**Calculated density, volume per atom and lattice parameter c of crystals of space group Pmn2_1 that contain germanium**

For 11 crystals of space group Pmn2_1 that contain germanium, the table lists density, volume per atom and lattice parameter c. These are calculated values, obtained with CHGNet 0.3.0 in the chgnet package.

| crystal | density (g/cm³) | volume per atom (Å³) | c (Å) |
|---|---|---|---|
| PtIrSiGe | 12.9 | 15.7 | 6.046 |
| Pt2SiGe | 12.3 | 16.6 | 6.233 |
| NiPtSiGe | 10.1 | 14.6 | 5.929 |
| NiRuGe2 | 8.7 | 14.5 | 6.168 |
| HfGeO4 | 7.8 | 11.2 | 4.671 |
| NiPdSiGe | 7.7 | 14.4 | 6.013 |
| CoNiSiGe | 7.1 | 12.7 | 5.705 |
| GeSnO4 | 6.3 | 11.2 | 4.643 |
| GeSn2C | 6.1 | 21.9 | 5.666 |
| ZrGeO4 | 5.5 | 11.5 | 4.708 |
| SiGeO4 | 5.1 | 8.9 | 4.336 |

The lattice parameter c ranges from 4.336 Å for SiGeO4 up to 6.233 Å for Pt2SiGe. If you compare two crystals, the one with the higher density usually has the larger lattice parameter c as well. HfGeO4 goes against this: its density is higher than that of CoNiSiGe (7.8 g/cm³ against 7.1 g/cm³), yet its lattice parameter c is smaller (4.671 Å against 5.705 Å).

Calculations of this kind can't tell us whether all of these crystals can actually be made, and some of them exist only on paper.